Calculated values of the band gaps for 18 crystals that contain tin are summarized below. The calculations used HSE06 as implemented in the unnamed plane-wave code. The geometries were taken from a preceding relaxation with r2SCAN. The column for the mean atomic mass is derived from the formula rather than from the calculations.

```
crystal	structure	band gap (eV)	mean atomic mass (u)
Al2Ga2SnO8	C2/m	4.84	33.85
Ge5SnN8	R-3m	2.69	42.42
GeSnO4	I4_1md	3.06	42.56
Si9Ge2Sn	Cm	0.87	43.06
Si3Sn	I4/mmm	0.00	50.74
Sr3Sn2O7	I4/mmm	3.91	51.02
Cd2SnO4	Pbam	2.05	58.22
W3SnO8	Immm	0.00	66.52
Sn2SeS3	C2	2.71	68.76
SiSn	zinc blende	1.09	73.40
SnSeS	I2_12_12_1	2.55	76.58
BeSnSb2	I-42d	0.59	92.81
CuPdSn	I4/mmm	0.00	96.23
CaCuAuSn2	P2/c	0.00	107.60
GeSn4Te5	R-3m	0.24	118.55
CuAuSn	I4/mmm	0.00	126.41
AuPdSn2	P-3m1	0.00	135.20
HgSn2Pb3Te6	C2/m	0.00	152.10
```

In general, the mean atomic mass is lower where the band gap is larger, with some exceptions. SnSeS runs against this trend. Its band gap is larger than that of Si3Sn (2.55 eV against 0.00 eV), yet its mean atomic mass is higher (76.58 u against 50.74 u). Whether each of these crystals can actually be made is not shown by such calculations. Some of them are known only on paper.